# Band gap, bulk modulus and volume per atom for a set of crystals of space group I4/mmm that contain indium

We calculated the band gap, bulk modulus and volume per atom for 8 crystals of space group I4/mmm that contain indium using PBE in VASP 6.6.1, and the results are gathered in the table.

| crystal | band gap (eV) | bulk modulus (GPa) | volume per atom (Å³) |
|---|---|---|---|
| YSc2InN4 | 0.70 | 174.75 | 12.80 |
| Y2Sc2InN5 | 0.32 | 165.61 | 13.22 |
| AlIn3 | 0.00 | 40.05 | 25.01 |
| In | 0.00 | 35.34 | 27.50 |
| InSn3 | 0.00 | 44.11 | 27.87 |
| Sc4InN5 | 0.24 | 189.16 | 11.86 |
| Al4In | 0.00 | 60.66 | 18.70 |
| Sc2InN3 | 0.57 | 186.00 | 12.07 |

Sc4InN5 and Sc2InN3 are almost equal in volume per atom, at 11.86 Å³ and 12.07 Å³. In band gap they are clearly apart, at 0.24 eV and 0.57 eV. Crystals with a larger volume per atom tend to have a smaller band gap, though the trend has exceptions. Compare YSc2InN4 with Sc4InN5. The volume per atom is 12.80 Å³ for YSc2InN4 and 11.86 Å³ for Sc4InN5, so YSc2InN4 has the larger volume per atom. Even so, its band gap is larger: 0.70 eV against 0.24 eV. With PBE, calculated band gaps usually come out too small compared with measurement.